### Comparing bulk modulus, formation energy, shear modulus and elastic constant C11 across crystals that contain oxygen

This table gives calculated bulk modulus, formation energy, shear modulus and elastic constant C11 for 10 crystals that contain oxygen. All values come from r2SCAN calculations that we run in the unnamed code.

\begin{tabular}{lrrrr}
\hline
crystal & bulk modulus (GPa) & formation energy (eV/atom) & shear modulus (GPa) & C11 (GPa) \\
\hline
ScGaO3 (P6\_3cm) & 198 & -2.9808 & 92 & 295 \\
LuGa2InO6 (P-3m1) & 194 & -2.4670 & 83 & 288 \\
ScZnAlO4 (R3m) & 192 & -3.0119 & 75 & 297 \\
Ba3ZrTi2O9 (P-3m1) & 174 & -3.4691 & 111 & 324 \\
Ba3Hf2SnO9 (P4/mmm) & 167 & -3.2630 & 107 & 322 \\
MgO (rock salt) & 167 & -2.9720 & 135 & 311 \\
CrBiO3 (R32) & 158 & -1.6444 & 45 & 247 \\
Ba3ZrPb2O9 (P-3m1) & 137 & -2.4812 & 80 & 241 \\
MgO (zinc blende) & 126 & -2.8215 & 51 & 155 \\
K3NaSe2O8 (P-3m1) & 34 & -1.5398 & 21 & 64 \\
\hline
\end{tabular}

The formation energy ranges from -3.4691 eV/atom for Ba3ZrTi2O9 up to -1.5398 eV/atom for K3NaSe2O8. The elastic constant C11 and the formation energy mostly move in opposite directions: a higher elastic constant C11 usually comes with a lower formation energy.

The trend breaks for LuGa2InO6 and MgO (zinc blende). Although the elastic constant C11 of LuGa2InO6 is higher (288 GPa, compared with 155 GPa for MgO (zinc blende)), the formation energy of LuGa2InO6 is higher (-2.4670 eV/atom, compared with -2.8215 eV/atom). If we split the table, the 3 crystals that contain barium reach a mean formation energy of -3.0711 eV/atom, and the rest reach -2.4911 eV/atom.